Point defects in crystals that contain oxygen: change in volume per atom and distance to the site's neighbours

For 8 point defects in crystals that contain oxygen, the table gives the change in volume per atom and distance to the site's neighbours as calculated with PET-MAD-S 1.6 in UPET 0.3.1.

| crystal | crystal structure | defect | change in volume (%) | mean distance to neighbours (Å) |
|---|---|---|---|---|
| TiIr2RuO8 | Pmmm | N-doped, cell of 24 atoms | 0.06 | 1.92 |
| Al2GaInO6 | R3 | 25% Si | −0.97 | 1.83 |
| TiIrO4 | Cmmm | In-doped, cell of 24 atoms | 1.88 | 2.13 |
| BaMoO3 | Cmmm | 16.7% Sc, +2% biaxial strain in the (110) plane | 0.70 | 2.11 |
| ZrGeO4 | I4_1/a | 10% Si | −0.58 | 1.66 |
| LiCuOs2O6 | R32 | Sn-doped, cell of 40 atoms | 1.84 | 2.06 |
| KNbO3 | P4mm | 25% W, +2.25% biaxial strain in the (001) plane | −2.44 | 1.95 |
| CuO | P4_2/mmc | 12.5% N | −0.66 | 1.90 |

Crystals with a larger distance to the site's neighbours mostly have a larger change in volume per atom as well. One departure is seen for KNbO3 with 25% W, whose distance to the site's neighbours of 1.95 Å is larger than the 1.66 Å of ZrGeO4 with 10% Si, while its change in volume per atom of −2.44 % is smaller than the −0.58 % of ZrGeO4 with 10% Si.